# Exercise: comparing volume per atom and formation energy across crystals that contain dysprosium

Let us work through a set of 13 crystals that contain dysprosium. Their volume per atom and formation energy were calculated with VASP 6.6.1 at the PBE level and are listed below. Note the difference in kind here: the mean atomic mass comes from the formula alone, not from the calculations.

```
crystal,mean atomic mass (u),volume per atom (Å³),formation energy (eV/atom)
Dy3GaCoS7 (P6_3),70,20.19,-1.76
Dy3GaCoSe7 (P6_3),97,23.23,-1.55
Dy3Ni4As4 (Pmmm),93,17.28,-0.90
DyMn4P2 (P4_2/mnm),63,12.96,-0.70
CaDyCo3As4 (I4/mmm),75,17.00,-0.66
DyCoPt (P6_3/mmc),139,18.91,-0.65
DyFe4P12 (Im-3),45,13.84,-0.61
DyGaNi2 (Pnma),87,16.08,-0.53
Dy2FeNi2B6 (Cmmm),51,10.55,-0.52
Dy2Ni6Ge3 (P-62m),81,15.29,-0.51
DyFeAs3 (C2/m),89,18.79,-0.48
DyAlFe2 (P-3m1),75,16.40,-0.22
Dy3Mn2Be7 (R-3m),55,14.01,0.04
```

The largest volume per atom in the table belongs to Dy3GaCoSe7 (23.23 Å³). The smallest belongs to Dy2FeNi2B6 (10.55 Å³). There is a clear tendency here: where the mean atomic mass is higher, the volume per atom is usually larger too. Compare DyGaNi2 and Dy3GaCoS7. DyGaNi2 has the higher mean atomic mass, 87 u against 70 u. But its volume per atom, 16.08 Å³, is smaller than the 20.19 Å³ of Dy3GaCoS7.